# A table of electron affinity, minimum direct gap and ionisation energy for films with (111) faces

The table lists the electron affinity, minimum direct gap and ionisation energy of 16 films with (111) faces. All values were calculated with HSE06@PBE in GPAW 26.7.0. Before the calculations, each structure was relaxed with r2SCAN.

| crystal | crystal structure | film | electron affinity (eV) | minimum direct gap (eV) | ionisation energy (eV) |
|---|---|---|---|---|---|
| CaCl2(111) | fluorite | 7.6 Å | 1.87 | 6.8 | 8.3 |
| K2Te(111) | antifluorite | 9.5 Å | 1.30 | 2.8 | 4.0 |
| SrF2(111) | fluorite | 16.6 Å | 1.04 | 8.5 | 9.5 |
| K2PtBr6(111) | Fm-3m | 12.2 Å | 4.71 | 2.4 | 7.0 |
| Cs2ZrI6(111) | Fm-3m | 20.0 Å | 3.09 | 3.1 | 6.2 |
| Cs2PtI6(111) | Fm-3m | 13.0 Å | 4.49 | 1.6 | 6.0 |
| Mg2Si(111) | antifluorite | 7.3 Å | 2.47 | 1.8 | 3.7 |
| Rb2TeCl6(111) | Fm-3m | 6.1 Å | 3.11 | 3.8 | 6.6 |
| Li2O(111) | antifluorite | 10.5 Å | 0.89 | 4.3 | 5.2 |
| C(111) | diamond | 22.6 Å, H-capped | 0.73 | 3.2 | 3.9 |
| Cs2SnCl6(111) | Fm-3m | 17.9 Å | 3.65 | 4.1 | 7.8 |
| Si(111) | diamond | 9.4 Å, H-capped | 3.41 | 2.5 | 5.1 |
| Rb2SnBr6(111) | Fm-3m | 12.3 Å | 4.58 | 2.6 | 7.2 |
| Cs2SeBr6(111) | Fm-3m | 6.2 Å | 3.79 | 3.2 | 6.8 |
| Ca2Si(111) | antifluorite | 4.1 Å | 1.96 | 1.4 | 2.9 |
| CaF2(111) | fluorite | 18.8 Å | 1.07 | 9.0 | 9.9 |

CaF2(111) has the largest minimum direct gap in the table, at 9.0 eV. Ca2Si(111) has the smallest minimum direct gap, at 1.4 eV. Ordering the crystals by rising minimum direct gap puts them roughly in order of rising ionisation energy too. Li2O(111) and Rb2SnBr6(111) are an exception. Li2O(111) has a larger minimum direct gap than Rb2SnBr6(111) (4.3 eV and 2.6 eV), but a lower ionisation energy (5.2 eV and 7.2 eV). C(111) and K2PtBr6(111) are another exception. C(111) has the larger minimum direct gap (3.2 eV against 2.4 eV), yet its ionisation energy is lower than that of K2PtBr6(111): 3.9 eV against 7.0 eV. Averaged over the 3 crystals that contain silicon, the minimum direct gap is 1.9 eV. For the others it is 4.3 eV.